Table of densities of states near the Fermi level: crystals of two elements

For 14 crystals of two elements, the densities of states near the Fermi level were calculated with WC, using Elk. The values are collected below. Structural relaxation was done first, with PBEsol, and the calculations here were run on the resulting structures. The mean atomic mass needs no calculation of the crystal. It is fixed by the chemical formula.

| crystal | structure | DOS within 0.2 eV of the Fermi level (states/eV per atom) | mean atomic mass (u) |
|---|---|---|---|
| TbTe2 | P4/nmm | 2.37 | 138.0 |
| TiTa | WC type | 1.44 | 114.4 |
| TaGe | zinc blende | 0.81 | 126.8 |
| AuPd | CsCl type | 0.66 | 151.7 |
| AlRh | NiAs type | 0.66 | 64.9 |
| V2C | CdI2 type | 0.51 | 38.0 |
| In2O | Pn-3m | 0.50 | 81.9 |
| YIn3 | Cu3Au type | 0.47 | 108.3 |
| GaSb | I-4m2 | 0.38 | 95.7 |
| Al3Ag | P4/mmm | 0.34 | 47.2 |
| Pd3Pb | Cu3Au type | 0.32 | 131.6 |
| TaC | rock salt | 0.31 | 96.5 |
| Au2Sb | cubic Laves | 0.27 | 171.9 |
| TiC | rock salt | 0.15 | 29.9 |

No crystal here has a density of states near the Fermi level above that of TbTe2, which is 2.37 states/eV per atom, and none has one below that of TiC, which is 0.15 states/eV per atom. The mean atomic masses do not follow the densities of states near the Fermi level in any clear way in these data.